For 8 films with (101) faces we compute the density of states near the Fermi level and work function with PBE in the unnamed plane-wave code. The table gives the values.

```
crystal           crystal structure                     film  DOS within 0.2 eV of the Fermi level (states/eV per atom)  work function (eV)
Ba2YCu3O6(101)               P4/mmm                    3.7 Å                                                        1.0               4.001
TiCu(101)                    P4/nmm                   11.1 Å                                                        0.9               4.315
FeNi(101)                         –  10 Å, Fe at the surface                                                        0.9               4.884
TiV4Si3(101)                 I4/mcm                   10.6 Å                                                        0.9               4.177
CrSb2(101)                   I4/mcm                    8.6 Å                                                        0.8               4.337
ZnPd(101)                    P4/mmm                    4.4 Å                                                        0.3               4.537
ZnHgPd2(101)                      –   9 Å, Hg at the surface                                                        0.3               4.578
Ca3Cu2Cl2O4(101)             I4/mmm                   11.4 Å                                                        0.2               5.114
```

The largest value of the work function belongs to Ca3Cu2Cl2O4(101) (5.114 eV) and the smallest to Ba2YCu3O6(101) (4.001 eV). The work function and the density of states near the Fermi level tend to run in opposite directions: where the work function is larger, the density of states near the Fermi level is usually lower. A comparison of FeNi(101) and CrSb2(101) runs against this tendency. FeNi(101) has the larger work function of the two (4.884 eV against 4.337 eV), while its density of states near the Fermi level (0.9 states/eV per atom) is higher than that of CrSb2(101) (0.8 states/eV per atom).